So far I have finished 13 crystals that contain molybdenum. The table shows their mean nearest-neighbour distance and density, all calculated with PBEsol in the unnamed code.

```
crystal,structure,mean nearest-neighbour distance (Å),density (g/cm³)
CrMoSi4,C2/m,2.5187,5.769
MoSi,WC type,2.5019,7.083
VMoGe4,Cmme,2.6435,8.311
WMoC,I4_1md,2.0643,13.316
CuRhMo2,P4mm,2.6088,10.610
Ta2Nb3MoC6,P3m1,2.2061,10.319
AlMo2Si2N5,R3m,1.9611,6.550
RuMoSi,P-62m,2.4383,9.020
TaVMoP3,P-6,2.4152,8.218
Co9Mo,P-6m2,2.4398,9.512
VAl2Mo5,P-4m2,2.5077,8.288
TiMo2SnSe8,C2/m,2.5423,6.154
MoO2,rutile,1.9916,6.307
```

Of the crystals in the table, VMoGe4 has the largest mean nearest-neighbour distance (2.6435 Å) and AlMo2Si2N5 the smallest mean nearest-neighbour distance (1.9611 Å). In this table, the density and the mean nearest-neighbour distance show no clear connection.